Crystals that contain selenium compared by effective electron mass and effective hole mass

The table lists effective electron mass and effective hole mass for 12 crystals that contain selenium, calculated with PBEsol in CP2K 2026.2. All crystal structures had been relaxed with r2SCAN before these calculations.

| crystal | electron mass (mₑ) | hole mass (mₑ) |
|---|---|---|
| MgCd6Te6Se (Cm) | 0.06 | 0.155 |
| Zn2CdSe3 (Cmc2_1) | 0.07 | 0.200 |
| Zn4TeSe2S (Cm) | 0.10 | 0.247 |
| ZnCd3SeS3 (Pm) | 0.10 | 0.276 |
| Mg3Cd3Te5Se (P3m1) | 0.10 | 0.265 |
| Zn8Se3S5 (P3m1) | 0.13 | 0.369 |
| CdCu2SiSeS3 (Cm) | 0.14 | 0.402 |
| AlAgSeS (I2_12_12_1) | 0.17 | 0.980 |
| AlAuSeS (I2_12_12_1) | 0.17 | 0.829 |
| CdHgPbTe2Se (Cm) | 0.20 | 0.556 |
| ZnPb3SeS3 (Pm) | 0.58 | 0.562 |
| LuScAl2Se6 (P2_1/c) | 1.21 | 0.317 |

In this table, a larger effective electron mass usually comes with a larger effective hole mass. The tendency fails for LuScAl2Se6 compared with AlAgSeS. Its effective electron mass is larger (1.21 mₑ against 0.17 mₑ), but its effective hole mass is smaller (0.317 mₑ against 0.980 mₑ). The effective hole mass ranges from 0.155 mₑ for MgCd6Te6Se to 0.980 mₑ for AlAgSeS. The 3 crystals that contain aluminium have a mean effective hole mass of 0.709 mₑ, the others one of 0.337 mₑ.